# Calculated volume per atom, maximum zone-centre phonon frequency without LO shift and minimum optical phonon frequency of crystals of space group Amm2 that contain tin

The calculations cover 8 crystals of space group Amm2 that contain tin. They were run with PET-MAD-S 1.6 in UPET 0.3.1. The table collects the resulting volume per atom, maximum zone-centre phonon frequency without LO shift and minimum optical phonon frequency.

| crystal | volume per atom (Å³) | max. phonon at Γ, no LO shift (cm⁻¹) | min. optical phonon at Γ (cm⁻¹) |
|---|---|---|---|
| BaCdSn2 | 34.431 | 159.97 | 18 |
| SrCdSn2 | 30.793 | 171.47 | 17 |
| CaCdSn2 | 28.134 | 196.12 | 15 |
| ZnSn5BiAsP2 | 27.398 | 393.30 | −59 |
| YCdSn2 | 26.759 | 183.15 | −25 |
| Si5Sn | 22.319 | 502.39 | 62 |
| GeSn4C3 | 18.905 | 574.50 | 55 |
| SnPbO3 | 13.850 | 649.25 | −60 |

The volume per atom is largest for BaCdSn2 (34.431 Å³). It is smallest for SnPbO3 (13.850 Å³). The volume per atom and the maximum zone-centre phonon frequency without LO shift tend to move in opposite directions. A larger volume per atom mostly comes with a lower maximum zone-centre phonon frequency without LO shift. One exception is CaCdSn2 against YCdSn2. CaCdSn2 has the larger volume per atom (28.134 Å³ against 26.759 Å³). Yet its maximum zone-centre phonon frequency without LO shift is higher: 196.12 cm⁻¹ against 183.15 cm⁻¹. The 4 crystals that contain cadmium have a mean volume per atom of 30.029 Å³. The others have a mean of 20.618 Å³. A phonon frequency below zero appears in this table. This sign denotes an imaginary frequency. So the structure is not stable in this form.